The table below lists the band gap, ionisation energy and electron affinity of 13 films that contain arsenic, all calculated with HSE06 in VASP 6.6.1. The structures used here were relaxed beforehand with a different method, PBEsol.

| crystal | crystal structure | film | band gap (eV) | ionisation energy (eV) | electron affinity (eV) |
|---|---|---|---|---|---|
| NaAsF6(001) | Fm-3m | 4.0 Å | 7.8 | 11.283 | 3.435 |
| BiAsO4(001) | I4_1/a | 8.7 Å | 4.0 | 8.179 | 4.150 |
| Al2SbAs(11-20) | R3m | 4.2 Å | 2.3 | 5.828 | 3.492 |
| Al3AsP2(100) | – | 8 Å, As at the surface | 2.0 | 6.158 | 4.116 |
| GaInAs2(11-20) | P3m1 | 8.3 Å | 1.9 | 5.495 | 3.562 |
| GaTlAsP(11-20) | R3m | 4.1 Å | 1.9 | 5.548 | 3.670 |
| Al2GaAs3(100) | Imm2 | 8.0 Å | 1.8 | 5.698 | 3.915 |
| Al2AsP(11-20) | R3m | 11.8 Å | 1.8 | 5.970 | 4.220 |
| AlGa4As4P(100) | I-4m2 | 8.0 Å | 1.7 | 5.535 | 3.811 |
| BaCdAsF(100) | P4/nmm | 8.8 Å | 1.6 | 3.927 | 2.305 |
| Ga3Sb2As(100) | I-4m2 | 8.5 Å | 1.1 | 4.948 | 3.810 |
| Al3Sb2As(11-20) | P3m1 | 10.6 Å | 1.1 | 5.401 | 4.278 |
| CdSnAs2(110) | I-42d | 6.5 Å | 0.8 | 5.333 | 4.583 |

Next, compare band gap and ionisation energy. In this table, a larger band gap usually goes along with a higher ionisation energy. Exceptions do occur, such as GaInAs2(11-20) compared with Al2GaAs3(100). With 1.9 eV against 1.8 eV, GaInAs2(11-20) has the larger band gap, but its ionisation energy (5.495 eV) is lower than that of Al2GaAs3(100) (5.698 eV). Among these crystals, NaAsF6(001) has the largest band gap (7.8 eV). The smallest value, 0.8 eV, is found for CdSnAs2(110).